**Table of density of states near the Fermi level and work function for films that contain titanium**

This table covers 8 films that contain titanium. For each, it gives the density of states near the Fermi level and work function. We calculated them with vdW-DF-cx in VASP. Before these calculations, the structures were relaxed with a different method, PBEsol.

```
crystal         crystal structure                    film  DOS within 0.2 eV of the Fermi level (states/eV per atom)  work function (eV)
TiRh(11-20)                  R-3m                   7.3 Å                                                       1.16                4.01
TiTaSi2(11-20)                  –  7 Å, Si at the surface                                                       0.77                4.65
TiGe2(001)                   Fddd                  10.9 Å                                                       0.72                4.17
TiNi2Si3(001)                   –  8 Å, Ti at the surface                                                       0.70                4.42
TiMoSi2(010)               P2_1/m                   9.9 Å                                                       0.67                4.63
Ti2Si3Ge(100)                  C2                   4.2 Å                                                       0.66                4.36
TiTaSiC(11-20)                  –   7 Å, C at the surface                                                       0.62                4.81
TiSi2(001)                   Fddd                  12.7 Å                                                       0.57                3.79
```

In this set, the density of states near the Fermi level does not follow the work function in any clear way.